## Table of Debye temperature, volume per atom and shear modulus for crystals of space group Fdd2

Below are the Debye temperature, volume per atom and shear modulus for 9 crystals of space group Fdd2. I obtained every value from PET-OMat-S calculations run in UPET 0.3.1.

| crystal | elastic Debye temperature (K) | volume per atom (Å³) | shear modulus (GPa) |
|---|---|---|---|
| WSiGe | 361.65 | 14.5 | 75.9 |
| In2O3 | 387.27 | 12.8 | 53.4 |
| TaNbN2 | 652.27 | 11.0 | 220.3 |
| Au2O3 | 263.53 | 13.8 | 38.4 |
| MoSiGe | 462.69 | 14.5 | 86.8 |
| TiAlAs | 490.45 | 16.0 | 72.8 |
| Sr3As2 | 181.64 | 37.5 | 12.2 |
| Al2O3 | 865.07 | 8.6 | 113.1 |
| NbVN2 | 847.50 | 9.9 | 219.6 |

I see a general tendency for a higher shear modulus to go with a higher Debye temperature. I note an exception in TaNbN2 compared with Al2O3: its shear modulus is higher (220.3 GPa versus 113.1 GPa), while its Debye temperature is lower (652.27 K versus 865.07 K). I find the highest Debye temperature for Al2O3, at 865.07 K, and the lowest Debye temperature for Sr3As2, at 181.64 K.